# Electron affinity and mean nearest-neighbour distance for films that contain phosphorus

This data set lists the electron affinity and mean nearest-neighbour distance of 11 films that contain phosphorus. All values were calculated with r2SCAN+D4 in the unnamed plane-wave code.

| crystal | crystal structure | film | electron affinity (eV) | mean nearest-neighbour distance (Å) |
|---|---|---|---|---|
| Cd2PCl(11-20) | R3m | 6.5 Å | 3.852 | 2.4632 |
| Ba2Sr2P2O(100) | I4/mmm | 12.1 Å | 2.108 | 2.7605 |
| Ga2PN(11-20) | P3m1 | 7.0 Å | 4.077 | 1.9933 |
| AlP(10-10) | wurtzite | 6.7 Å | 3.813 | 2.2938 |
| In5Sb2P3(11-20) | R3m | 4.3 Å | 3.597 | 2.5802 |
| AlGaIn2P4(010) | Cm | 10.1 Å | 4.206 | 2.3902 |
| GaAlP2(11-20) | P3m1 | 11.7 Å | 3.947 | 2.3274 |
| AlGaAsP(010) | Cm | 5.9 Å | 4.921 | 2.3580 |
| Ga5AsP3N(100) | Imm2 | 5.6 Å | 4.922 | 2.2237 |
| In3P2N(11-20) | P3m1 | 5.9 Å | 4.415 | 2.3176 |
| BP(110) | zinc blende | 9.6 Å | 5.045 | 1.9242 |

On the whole, mean nearest-neighbour distance and electron affinity move in opposite directions: where the mean nearest-neighbour distance is larger, the electron affinity tends to be smaller. AlGaIn2P4(010) and AlP(10-10) go against this tendency. The mean nearest-neighbour distance of AlGaIn2P4(010) is larger (2.3902 Å compared with 2.2938 Å), but its electron affinity, at 4.206 eV, is larger than the 3.813 eV of AlP(10-10). AlGaAsP(010) and Ga2PN(11-20) also run against the trend. At 2.3580 Å, the mean nearest-neighbour distance of AlGaAsP(010) is larger than that of Ga2PN(11-20), which is 1.9933 Å. Even so, AlGaAsP(010) has the larger electron affinity: 4.921 eV, compared with 4.077 eV for Ga2PN(11-20).